Band gap and effective electron mass: crystals that contain oxygen

This table holds calculated band gap and effective electron mass for 8 crystals that contain oxygen. The method is optB86b-vdW, and the program is VASP. Structure relaxation was done separately, with PBEsol. The mean atomic mass is read off the formula. It is not an output of the calculations.

| crystal | structure | band gap (eV) | electron mass (mₑ) | mean atomic mass (u) |
|---|---|---|---|---|
| Li4SiGeO6 | Cm | 4.3 | 0.6 | 18.7 |
| TiSnPb2O6 | Amm2 | 2.3 | 0.4 | 67.7 |
| Pb3O4 | P4_2/mbc | 1.2 | 0.4 | 97.9 |
| Sn3O4 | P4_2/mbc | 1.4 | 0.3 | 60.0 |
| Ti2N2O | Cmc2_1 | 2.1 | 0.9 | 27.9 |
| ScInO3 | R32 | 3.0 | 0.4 | 41.6 |
| Ca3BPO3 | P6_3/mmc | 2.5 | 0.3 | 26.3 |
| GaInO3 | C2/m | 1.5 | 0.2 | 46.5 |

Crystals with a larger band gap mostly have a lower mean atomic mass. Compare TiSnPb2O6 and GaInO3. The band gap of TiSnPb2O6 is larger, 2.3 eV against 1.5 eV, but its mean atomic mass is higher: 67.7 u against 46.5 u. The band gap ranges from 1.2 eV for Pb3O4 up to 4.3 eV for Li4SiGeO6.